### Computed net spin moments per atom of crystals of space group P-6m2

For 6 crystals of space group P-6m2, the net spin moments per atom were calculated with LDA in VASP 6.6.1. The results are given below. All structures had previously been relaxed with rVV10. Mean atomic masses are taken from the chemical formulas, not from the calculations.

```
crystal    net moment per atom (μB)  mean atomic mass (u)
VFeSe2S2                       0.28                    55
NbFeSe2S2                      0.24                    62
ReMoSe4                        0.00                   100
TaFeSe2S2                      0.24                    76
FeSbSe2S2                      0.30                    67
ReMoTe4                        0.00                   132
```

Ranked by net spin moment per atom, the crystals largely fall in the reverse order in mean atomic mass, but the match is not exact. One exception is FeSbSe2S2 compared with VFeSe2S2. Its net spin moment per atom of 0.30 μB exceeds the 0.28 μB of VFeSe2S2, while its mean atomic mass of 67 u is higher than the 55 u of VFeSe2S2.